The table lists the distance to the site's neighbours and density of states near the Fermi level of 7 tungsten-doped crystals, calculated with r2SCAN in VASP 6.6.1.

```
crystal   crystal structure                     defect  mean distance to neighbours (Å)  DOS within 0.4 eV of the Fermi level (states/eV per atom)
ZrB2                 P6/mmm  W-doped, cell of 24 atoms                           2.5009                                                       0.17
ZrCo2Si2             I4/mmm  W-doped, cell of 25 atoms                           2.9263                                                       0.51
NbB2                 P6/mmm  W-doped, cell of 54 atoms                           2.4325                                                       0.34
HfC               rock salt  W-doped, cell of 32 atoms                           2.2413                                                       0.16
TaAlCo2             Heusler  W-doped, cell of 32 atoms                           2.5335                                                       0.19
CoSi2              fluorite  W-doped, cell of 24 atoms                           2.3177                                                       0.34
Nb                      bcc  W-doped, cell of 32 atoms                           2.8177                                                       1.35
```

As a tendency, the density of states near the Fermi level is higher where the distance to the site's neighbours is larger. The tendency does not hold for W-doped ZrB2 against W-doped CoSi2. With a distance to the site's neighbours of 2.5009 Å against 2.3177 Å, W-doped ZrB2 still has a density of states near the Fermi level of 0.17 states/eV per atom, which is lower than the 0.34 states/eV per atom of W-doped CoSi2. Of these, W-doped ZrCo2Si2 has the largest distance to the site's neighbours (2.9263 Å) and W-doped HfC the smallest distance to the site's neighbours (2.2413 Å).